Results for crystals that contain magnesium: effective hole mass, volume per atom and effective electron mass

Calculations with r2SCAN in VASP give the effective hole mass, volume per atom and effective electron mass of 11 crystals that contain magnesium. The table collects the results.

<table>
<tr><th>crystal</th><th>hole mass (mₑ)</th><th>volume per atom (Å³)</th><th>electron mass (mₑ)</th></tr>
<tr><td>MgZnHgTe3 (Cm)</td><td>0.24</td><td>32.5</td><td>0.111</td></tr>
<tr><td>MgZn3CdSe5 (Imm2)</td><td>0.36</td><td>24.6</td><td>0.139</td></tr>
<tr><td>Mg2ZnHgTe3S (Pmm2)</td><td>0.54</td><td>29.8</td><td>0.147</td></tr>
<tr><td>MgCd2Se3 (Cmc2_1)</td><td>0.42</td><td>28.0</td><td>0.151</td></tr>
<tr><td>Mg2ZnCd3O6 (Cm)</td><td>0.71</td><td>14.0</td><td>0.207</td></tr>
<tr><td>Mg3Zn3SeS5 (P3m1)</td><td>0.47</td><td>21.6</td><td>0.220</td></tr>
<tr><td>Mg3CdS4 (Cm)</td><td>0.97</td><td>23.3</td><td>0.259</td></tr>
<tr><td>Mg2Zn2CdO5 (R3m)</td><td>0.91</td><td>12.7</td><td>0.269</td></tr>
<tr><td>Sr4MgZnN4 (Cmmm)</td><td>0.77</td><td>19.6</td><td>0.272</td></tr>
<tr><td>NaMgGaO3 (C2/c)</td><td>2.31</td><td>11.5</td><td>0.350</td></tr>
<tr><td>MgTe2 (Pa-3)</td><td>0.56</td><td>29.5</td><td>0.513</td></tr>
</table>

At the top of the range lies MgZnHgTe3, with a volume per atom of 32.5 Å³. At the bottom lies NaMgGaO3, with 11.5 Å³. Crystals with a larger volume per atom tend to have a smaller effective hole mass. The rule is not strict. Mg2ZnHgTe3S is an exception. Its volume per atom is larger than that of MgZn3CdSe5 (29.8 Å³ against 24.6 Å³). Yet its effective hole mass, 0.54 mₑ, is larger than that of MgZn3CdSe5, 0.36 mₑ.